## Crystals that contain titanium: volume per atom and density

The following table gives the volume per atom and density of 7 crystals that contain titanium, as calculated with PET-MAD-S 1.6 in UPET. The mean atomic mass required no calculation of the crystal and was obtained from the formula alone.

\begin{tabular}{lrrr}
\hline
crystal & volume per atom (Å³) & density (g/cm³) & mean atomic mass (u) \\
\hline
Ti2Mo3 (C2/m) & 15.96 & 7.982 & 77 \\
TiPbSO2 (P4/mmm) & 15.28 & 6.936 & 64 \\
TiTaSi2 (Immm) & 14.98 & 7.897 & 71 \\
Ba2ZrTiO6 (Fm-3m) & 13.73 & 6.167 & 51 \\
Zr3HfTiN5 (Imm2) & 11.58 & 8.174 & 57 \\
TiGa2O5 (C2/c) & 10.13 & 5.480 & 33 \\
TiGe3O8 (P2) & 9.40 & 5.794 & 33 \\
\hline
\end{tabular}

The largest volume per atom in the table was found for Ti2Mo3 (15.96 Å³), the smallest for TiGe3O8 (9.40 Å³). A tendency was apparent for the volume per atom to be larger in crystals whose mean atomic mass was higher. A comparison of TiTaSi2 and TiPbSO2 gave a contrary result: TiTaSi2 had a higher mean atomic mass (71 u, against 64 u for TiPbSO2), but its volume per atom was smaller (14.98 Å³, against 15.28 Å³).